**Band gap and formation energy calculated for crystals of space group R-3**

For 14 crystals of space group R-3, the band gap and formation energy were obtained from PBEsol calculations carried out in VASP 6.6.1, and the results are compiled below.

| crystal | band gap (eV) | formation energy (eV/atom) |
|---|---|---|
| TaRu6N7 | 0.0 | 0.2696 |
| SbTe3H | 0.0 | 0.1943 |
| Ag6Au | 0.0 | -0.0258 |
| SnPb6Se7 | 0.0 | -0.5244 |
| LiNbBr6 | 1.2 | -1.1665 |
| AgPO3 | 1.2 | -1.4616 |
| W3SeO12 | 1.8 | -1.7170 |
| W3SnO8 | 0.0 | -1.7452 |
| TaNbCu2O6 | 0.5 | -2.0392 |
| LiAlC2O6 | 4.6 | -2.0441 |
| Li8ZrO6 | 5.0 | -2.2797 |
| TiSnO3 | 1.1 | -2.4379 |
| La4AlGa3O12 | 4.2 | -2.9684 |
| Sr2ScTaO6 | 3.5 | -3.3157 |

Crystals with a higher formation energy tend to show a smaller band gap. This tendency is not followed by LiNbBr6 and W3SnO8. Although the formation energy of LiNbBr6 is higher (-1.1665 eV/atom against -1.7452 eV/atom), its band gap of 1.2 eV is larger than the 0.0 eV of W3SnO8. W3SeO12 and TiSnO3 do not follow the tendency either. With -1.7170 eV/atom against -2.4379 eV/atom, the formation energy of W3SeO12 is higher, but its band gap is larger (1.8 eV against 1.1 eV).